# Mean nearest-neighbour distance and minimum direct gap of films that contain lithium

The table below gives the mean nearest-neighbour distance and minimum direct gap for 13 films that contain lithium. All numbers come from PBEsol calculations run in VASP.

```
crystal            crystal structure    film  mean nearest-neighbour distance (Å)  minimum direct gap (eV)
LiSnSb(100)                   Cmc2_1   6.4 Å                                 2.86                      0.5
LiGaO2(001)                 P4_12_12   8.0 Å                                 1.83                      2.6
LiAg2BrCl2(11-20)               P3m1   7.7 Å                                 2.44                      2.2
LiSbTe2(11-20)                  R-3m   4.3 Å                                 2.74                      1.4
LiAgTe(110)             half-Heusler   9.2 Å                                 2.75                      1.2
LiCuBr2(100)                  Pmn2_1   6.0 Å                                 2.40                      2.4
Li2O(111)               antifluorite   7.9 Å                                 1.98                      3.0
LiBr(10-10)                 wurtzite   7.2 Å                                 2.43                      5.0
CaLi2GeO4(100)                 I-42m  10.3 Å                                 1.87                      3.6
CaLi2SiO4(100)                 I-42m  12.6 Å                                 1.80                      3.9
Li3Sb(110)                     Fm-3m   9.2 Å                                 2.70                      0.9
LiInO2(001)                 I4_1/amd   4.6 Å                                 2.15                      1.1
RbLiF2(001)                     C2/c  11.6 Å                                 2.04                      5.3
```

Crystals with a larger minimum direct gap tend to have a smaller mean nearest-neighbour distance. This is a general trend and not a strict rule. One exception can be seen when LiBr(10-10) is compared with LiGaO2(001). LiBr(10-10) has the larger minimum direct gap, 5.0 eV against 2.6 eV. But its mean nearest-neighbour distance is larger, 2.43 Å against 1.83 Å.